Band gaps of crystals that contain selenium

This memo covers 7 crystals that contain selenium. Their band gaps come from revPBE calculations run in VASP and are given in the table that follows. The mean atomic mass in the table is not a calculated result. It follows directly from the formula.

| crystal | structure | mean atomic mass (u) | band gap (eV) |
|---|---|---|---|
| CdSe | wurtzite | 96 | 0.79 |
| Pb2Bi2Te2Se3 | P-3m1 | 147 | 0.44 |
| SnSe | rock salt | 99 | 0.38 |
| Bi2Se3 | R-3m | 131 | 0.31 |
| CsSe2N | R-3m | 76 | 0.00 |
| Sn3Se | Cu3Au type | 109 | 0.00 |
| Sn3Se | ReO3 type | 109 | 0.00 |

Comparing the mean atomic mass column with the band gap column, we find no clear pattern between the two. The 3 crystals that contain tin have a mean band gap of 0.13 eV. The others average 0.39 eV.

With revPBE, calculated band gaps are usually lower than those measured.